The band gaps reported here for 12 crystals of space group I-4m2 are calculated values. I obtained them with PBE0, as implemented in VASP 6.6.1, and list them in the table. All calculations start from structures that I relaxed previously with PBEsol. The mean atomic mass follows from the formula and does not depend on the calculations.

```
crystal,mean atomic mass (u),band gap (eV)
Al3SbAs2,58.76,2.502
In3AsP2,80.22,1.645
ZrHfSi2S8,48.53,3.299
LaYV2O8,38.14,5.277
Cd3Se2S,87.87,2.343
ZrHfSi2Se8,79.80,2.232
Hf2SiSnO8,52.65,6.064
Zn3Se2S,64.36,3.408
ZrHfSi2O8,37.82,7.415
AlIn2As3,80.23,1.712
Ga3AsP2,57.67,2.805
Ga3Sb2As,87.94,1.290
```

The band gap ranges from 1.290 eV for Ga3Sb2As to 7.415 eV for ZrHfSi2O8. On the whole, the mean atomic mass falls as the band gap rises: where the band gap is larger, the mean atomic mass is mostly lower. The trend breaks down for Cd3Se2S relative to In3AsP2. Its band gap is larger, at 2.343 eV against 1.645 eV, but its mean atomic mass is higher, at 87.87 u against 80.22 u. Along ZrHfSi2O8 7.415 eV, ZrHfSi2S8 3.299 eV, ZrHfSi2Se8 2.232 eV, where one element descends its group, each step brings a drop in the band gap.